Calculated defect formation energy and outward shift of the neighbours of point defects in crystals that contain silicon

The table lists the defect formation energy and outward shift of the neighbours of 15 point defects in crystals that contain silicon, as calculated with PBEsol in VASP.

```
crystal       crystal structure                                                                             defect  defect formation energy (eV)  mean outward shift of neighbours (Å)
HfSiO4                 I4_1/amd                                                Si-on-Hf antisite, cell of 36 atoms                         7.011                                 −0.04
NbSiC2                     P3m1                                         Si vacancy (site 2 of 2), cell of 31 atoms                         6.070                                  0.30
HfWSi4Sn2O16              P-4m2                                   W-on-Si antisite (site 2 of 3), cell of 24 atoms                         5.131                                  0.22
SiGeSn2O8                    C2                                          O vacancy (site 3 of 4), cell of 23 atoms                         3.397                                 −0.06
OsSi                         R3  Si vacancy (4-fold site), +1% biaxial strain in the (111) plane, cell of 31 atoms                         2.932                                 −0.03
Mg2Si              antifluorite                                                       Si vacancy, cell of 47 atoms                         2.451                                 −0.01
Ti3SiC2                P6_3/mmc                                                        C vacancy, cell of 47 atoms                         2.320                                  0.06
CeCoSi                   P4/nmm                                                Co-on-Si antisite, cell of 24 atoms                         2.063                                 −0.04
SiGe3Sn2                   P3m1                               Ge vacancy (next to 1 Ge and 3 Si), cell of 23 atoms                         1.456                                 −0.59
Ti2Si3C5                    R3m                                          C vacancy (site 4 of 5), cell of 39 atoms                         1.442                                 −0.04
SiSn                       P3m1                                         Si vacancy (site 2 of 3), cell of 23 atoms                         1.325                                 −0.32
SnGeSiC                     R3m                                                Sn-on-Si antisite, cell of 28 atoms                         1.304                                  0.17
WMo2Si6                    C222                                                 W-on-Mo antisite, cell of 36 atoms                         0.587                                  0.00
Si2GeC                     P3m1                                  Ge-on-Si antisite (site 1 of 6), cell of 36 atoms                         0.252                                  0.05
SiGe2Sn                     R3m                                  Ge-on-Si antisite (site 2 of 2), cell of 32 atoms                        −0.126                                  0.04
```

Among these crystals, the outward shift of the neighbours of the Si vacancy in NbSiC2 is the largest, at 0.30 Å. That of the Ge vacancy in SiGe3Sn2 is the smallest, at −0.59 Å. The outward shift of the neighbours and the defect formation energy show no clear relation in this table. The mean outward shift of the neighbours is 0.11 Å for the 5 crystals that contain carbon and −0.08 Å for the others.

The defect energies are for neutral defects, with atoms exchanged with the pure elements.